# Computed density and volume per atom for a set of crystals that contain aluminium

This table contains calculated density and volume per atom for 15 crystals that contain aluminium. Method: PET-OMAD-S. Code: UPET 0.3.1. Mean atomic masses are derived from the formulas, not from the calculations.

| crystal | structure | mean atomic mass (u) | density (g/cm³) | volume per atom (Å³) |
|---|---|---|---|---|
| La2AlSi | Amm2 | 83.2 | 5.21 | 26.5 |
| AlCdSbS4 | I-4 | 55.6 | 3.75 | 24.6 |
| AlGaInAs3 | Pmm2 | 72.7 | 4.93 | 24.5 |
| AlPb | P4/mmm | 117.1 | 8.07 | 24.1 |
| AlCuSe2 | Pmn2_1 | 62.1 | 4.81 | 21.5 |
| Al7Tl | R-3m | 49.2 | 4.49 | 18.2 |
| AlAg6Sb | Pmm2 | 99.5 | 9.47 | 17.4 |
| Al2Au | I4/mcm | 83.6 | 8.10 | 17.1 |
| Ta3Al5 | P4/mmm | 84.7 | 8.78 | 16.0 |
| Al2Cu | I4/mmm | 39.2 | 4.60 | 14.1 |
| Al2PtIr | P4/mmm | 110.3 | 13.20 | 13.9 |
| Ti2AlC | P6_3/mmc | 33.7 | 4.11 | 13.6 |
| ScAl2InN4 | Cm | 33.7 | 4.45 | 12.6 |
| AlB5As2N4 | Cm | 23.9 | 3.30 | 12.0 |
| AlB5N6 | Cm | 13.8 | 3.46 | 6.6 |

Crystals with a higher density tend to have a higher mean atomic mass. The trend does not hold for AlAg6Sb relative to AlPb: density 9.47 g/cm³ against 8.07 g/cm³, mean atomic mass 99.5 u against 117.1 u. The crystal with the higher density thus has the lower mean atomic mass. The crystal AlPb has the heavier atoms, yet it is the less dense of the two. This follows from the larger volume per atom of AlPb: 24.1 Å³, against 17.4 Å³ for AlAg6Sb. Comparison of Al2Cu with AlCdSbS4 gives a further exception. For density, Al2Cu gives 4.60 g/cm³ and AlCdSbS4 gives 3.75 g/cm³, so Al2Cu has the higher density. For mean atomic mass, Al2Cu gives 39.2 u and AlCdSbS4 gives 55.6 u, so the mean atomic mass of Al2Cu is lower. Although its atoms are heavier, AlCdSbS4 is less dense than Al2Cu. The reason is the volume per atom, which is 24.6 Å³ for AlCdSbS4 and 14.1 Å³ for Al2Cu. The 3 crystals that contain nitrogen have a mean density of 3.74 g/cm³, the remaining ones 6.63 g/cm³.